Transverse speed of sound, mean nearest-neighbour distance and shear modulus in a set of crystals of four elements

The table lists 17 crystals of four elements. For each, it gives the transverse speed of sound, mean nearest-neighbour distance and shear modulus. All values were calculated with PET-OMat-S in UPET.

```
crystal	transverse speed of sound (km/s)	mean nearest-neighbour distance (Å)	shear modulus (GPa)
Cd5HgSe4S2 (P3m1)	1.677	2.64	15
BaTiAg2S4 (I222)	1.791	2.46	14
Li2NbBiO6 (R3)	3.297	1.99	64
Ir2RuWO8 (Cmmm)	3.122	1.98	96
CaLiAlAs2 (Pmmm)	2.109	2.68	12
TaVCN (Pmm2)	4.204	2.14	187
Ga2InAuSb4 (Pmm2)	1.427	2.71	13
Fe3CoNi5Pt3 (Pmm2)	2.735	2.59	92
CrAlMoC (P6_3mc)	4.083	2.19	105
CoNiPt6Si8 (Cm)	2.518	2.37	69
Li3Co4Ni2Ge3 (Imm2)	3.281	2.42	79
ScGaB2O6 (R-3)	4.778	1.53	92
SrLaNi2S6 (Fm-3m)	1.588	2.47	12
MnNi2Pt3Ru2 (Cmmm)	2.552	2.65	95
Th3Co3SnPb2 (Amm2)	1.879	2.84	42
Al6Co2Cu3Rh (Cmmm)	3.073	2.53	59
TiCo6Si2Ge4 (P-6m2)	3.754	2.41	107
```

Split the table into two groups. The 3 crystals that contain sulfur have a mean shear modulus of 14 GPa. The rest average 79 GPa. The shear modulus and the transverse speed of sound tend to rise together. A higher shear modulus usually comes with a higher transverse speed of sound. Some crystals may not follow.

An exception is MnNi2Pt3Ru2 compared with Li2NbBiO6. Its shear modulus is higher: 95 GPa versus 64 GPa. Its transverse speed of sound is lower: 2.552 km/s versus 3.297 km/s. The same kind of exception appears with Cd5HgSe4S2 and CaLiAlAs2. Cd5HgSe4S2 has the higher shear modulus of the two. It has 15 GPa, and CaLiAlAs2 has 12 GPa. The transverse speed of sound of Cd5HgSe4S2 is nonetheless lower. Cd5HgSe4S2 has 1.677 km/s, and CaLiAlAs2 has 2.109 km/s.